Table of density and mean nearest-neighbour distance for crystals that contain germanium

Calculations with PBE in the unnamed plane-wave code gave the density and mean nearest-neighbour distance of 16 crystals that contain germanium. These values are collected in the table. Mean atomic mass depends only on the formula. It is not a result of the calculations.

| crystal | density (g/cm³) | mean nearest-neighbour distance (Å) | mean atomic mass (u) |
|---|---|---|---|
| Si3GeO8 (Immm) | 4.66 | 1.79 | 24 |
| Zr2SiGeO8 (Cmm2) | 5.22 | 1.89 | 34 |
| Zr3GeO8 (I4/mmm) | 6.08 | 2.16 | 40 |
| ZrTiSi3Ge (C2) | 5.14 | 2.63 | 49 |
| Ge5C3 (P-43m) | 5.60 | 2.10 | 50 |
| ZnGeP2 (R3m) | 4.01 | 2.34 | 50 |
| TiNiGe2 (Pmn2_1) | 6.96 | 2.47 | 63 |
| Co3PtSi3Ge (Pm) | 8.43 | 2.32 | 66 |
| SiGe2Sn (Imm2) | 4.71 | 2.50 | 73 |
| TaW3Si7Ge (Cm) | 9.80 | 2.64 | 83 |
| Mo5Ge3 (I4/mcm) | 9.48 | 2.57 | 87 |
| Ta2NbSi2Ge4 (C222) | 9.34 | 2.63 | 89 |
| Si2Ge3Sn6Pb (C2) | 5.36 | 2.67 | 99 |
| SiGe4SnPb2 (Amm2) | 6.01 | 2.59 | 106 |
| GaAuGeTe4 (Ama2) | 6.20 | 2.69 | 121 |
| Pt2Ge (I4/mmm) | 14.99 | 2.56 | 154 |

The mean nearest-neighbour distance tends to follow the mean atomic mass. It is mostly larger where the mean atomic mass is higher. Check Pt2Ge and TaW3Si7Ge for yourself. Pt2Ge has the higher mean atomic mass (154 u, against 83 u for TaW3Si7Ge), yet its mean nearest-neighbour distance (2.56 Å) is smaller than that of TaW3Si7Ge (2.64 Å). Expect slightly low densities from PBE. It usually gives volumes slightly larger than measured.